**Table of minimum direct gaps for crystals that contain selenium**

Calculated minimum direct gaps for 16 crystals that contain selenium. Method HSE06@PBE, program GPAW. Geometry from a prior relaxation with PBEsol. Mean atomic mass: taken from the formula, not computed.

| crystal | structure | minimum direct gap (eV) | mean atomic mass (u) |
|---|---|---|---|
| Pb2TeSe | Pmc2_1 | 0.5 | 155.24 |
| Cd7HgTe2Se6 | Amm2 | 1.0 | 107.28 |
| Mg2Cd4Te3Se3 | P3m1 | 1.3 | 93.16 |
| ZrHf3Se8 | I-42m | 1.6 | 104.87 |
| Cd3SeS2 | I-4m2 | 1.8 | 80.05 |
| CdPbSe2 | Cm | 1.8 | 119.39 |
| CaZnCdSe3 | P3m1 | 1.9 | 75.80 |
| NaBiSe2 | R3m | 2.1 | 97.48 |
| Ba2LaAg5Se6 | C2/m | 2.2 | 101.91 |
| Mg4TeSeS2 | P3m1 | 2.2 | 45.99 |
| Al2Se3 | R-3c | 2.3 | 58.18 |
| Zn5PbSe4S2 | Cm | 2.6 | 76.18 |
| Ba3SeO2 | I4/mmm | 2.7 | 87.16 |
| MgSe | zinc blende | 3.5 | 51.64 |
| Sr2PtSeO6 | C2/m | 3.9 | 54.53 |
| Cd3Se3O10 | P2_1 | 4.9 | 45.88 |

Where the minimum direct gap is larger, the mean atomic mass is mostly lower. Ba2LaAg5Se6 vs Cd3SeS2: the minimum direct gap of Ba2LaAg5Se6 is larger (2.2 eV vs 1.8 eV), its mean atomic mass higher (101.91 u vs 80.05 u). Contrary to the trend. Ba3SeO2 and Mg4TeSeS2 also go against the trend: Ba3SeO2 has the larger minimum direct gap (2.7 eV vs. 2.2 eV), but its mean atomic mass is higher (87.16 u vs. 45.99 u). Cd3Se3O10 has the largest minimum direct gap in the table, 4.9 eV. Pb2TeSe has the smallest, 0.5 eV.